Mean nearest-neighbour distance and density of crystals of space group P-3m1

Computed with SevenNet-l3i5 (SevenNet 0.13.0): mean nearest-neighbour distance and density for 11 crystals of space group P-3m1.

```
crystal     mean nearest-neighbour distance (Å)  density (g/cm³)
CoPd                                     2.5224             10.3
HfTi2Pb3O9                               2.1140              8.7
CoIr2Si6                                 2.3624              7.8
Gd2CF2                                   2.4430              7.7
Gd2SO2                                   2.4333              7.2
SrCu2As2                                 2.5971              5.7
BaSr2Ti3O9                               2.1450              5.3
SrMn2P2                                  2.4207              4.7
LaScAl2O6                                1.9422              4.6
CaMn2P2                                  2.3991              4.2
MgAl2                                    2.8727              2.3
```

MgAl2 has the largest mean nearest-neighbour distance (2.8727 Å), LaScAl2O6 the smallest (1.9422 Å). In this set, the density shows no clear trend with the mean nearest-neighbour distance. Similar mean nearest-neighbour distance does not mean similar density: HfTi2Pb3O9 and BaSr2Ti3O9 have 2.1140 Å and 2.1450 Å, but 8.7 g/cm³ and 5.3 g/cm³.